## Table of density and volume per atom for crystals of space group P6_3/mmc that contain aluminium

For 7 crystals of space group P6_3/mmc that contain aluminium, the density and volume per atom were calculated with rev-vdW-DF2 in VASP and collected in the table below. Mean atomic masses were taken from the formulas, not from the calculations.

| crystal | density (g/cm³) | volume per atom (Å³) | mean atomic mass (u) |
|---|---|---|---|
| Ta2Al3Pt | 11.416 | 15.465 | 106.32 |
| Ta2Al3Ir | 11.464 | 15.331 | 105.84 |
| Ta2Al3Rh | 9.891 | 15.270 | 90.96 |
| Ta2Al3Ni | 9.469 | 14.659 | 83.59 |
| AlSe | 3.496 | 25.160 | 52.98 |
| Sc2Al | 3.095 | 20.905 | 38.96 |
| AlB2N3 | 2.222 | 11.288 | 15.10 |

Where the density was higher, the mean atomic mass was mostly higher too. Not every pair followed it. Ta2Al3Ir had a higher density than Ta2Al3Pt (11.464 g/cm³ against 11.416 g/cm³), but a mean atomic mass of 105.84 u, which was lower than the 106.32 u of Ta2Al3Pt.

Densities were computed from two quantities: the mean atomic mass in u and the volume per atom in Å³. Dividing the first by the second and multiplying by 1.6605 gave the density in g/cm³. Ta2Al3Ir came out with the highest density (11.464 g/cm³), while AlB2N3 had the lowest (2.222 g/cm³). The 4 crystals that contain tantalum averaged 10.560 g/cm³ in density, while all other crystals averaged 2.938 g/cm³.